Table of minimum optical phonon frequency and volume per atom for crystals of two elements

My calculations with PET-OMAD-S in UPET gave the minimum optical phonon frequency and volume per atom of the 11 crystals of two elements shown in the table.

```
crystal,structure,min. optical phonon at Γ (cm⁻¹),volume per atom (Å³)
Ca2Ge,antifluorite,156,29.979
Mg2Sb,antifluorite,168,27.133
HgSb3,Cu3Au type,-43,25.623
SiGe9,I-4m2,60,22.460
MoPb2,P6_222,40,21.729
Si7Ge,R3m,70,20.317
Si7C,P-4m2,103,17.240
Ga2Pd,antifluorite,161,17.116
ScPd3,Cu3Au type,138,15.364
CdIr4,R-3m,64,14.802
WSi2,P6_222,140,13.325
```

Of all the crystals in the table, Mg2Sb has the highest minimum optical phonon frequency (168 cm⁻¹) and HgSb3 the lowest (−43 cm⁻¹). As far as this table shows, the minimum optical phonon frequency does not follow the volume per atom in any obvious way.

Where the table gives a negative phonon frequency, the frequency is really imaginary. I take this to mean that the structure is not stable in this form.